### Net spin moments per atom for a set of crystals that contain titanium

The table below lists the net spin moments per atom of 14 crystals that contain titanium, calculated with r2SCAN in VASP. Prior to the calculations, each structure was relaxed with PBEsol. The column for mean atomic mass follows from each formula and is not an output of the calculations.

```
crystal     structure  net moment per atom (μB)  mean atomic mass (u)
TiVO4           I-4m2                      0.17                    27
TiVO4          Pmn2_1                      0.17                    27
Ti4CrAlN2       P-6m2                      0.36                    37
TiCr2MoN4        Pmm2                      0.12                    38
LaTi2FeO6       I-42m                      0.30                    39
ZrTi2TaO8        Cmm2                      0.08                    41
HfTiNbGeO8       P222                      0.08                    43
Ti2MnPbO6      P4/mmm                      0.50                    45
TiFeRuBiO6         R3                      0.50                    51
HfTiTa2O8      I4/mmm                      0.10                    60
TiCo2Sn       Heusler                      0.50                    71
Ti2TaVSe8        Cmm2                      0.16                    80
HfTiCu3        P2_1/m                      0.06                    83
TiTa2VSe8        C2/m                      0.22                    91
```

Net spin moment per atom and mean atomic mass do not appear to be related in any clear way here.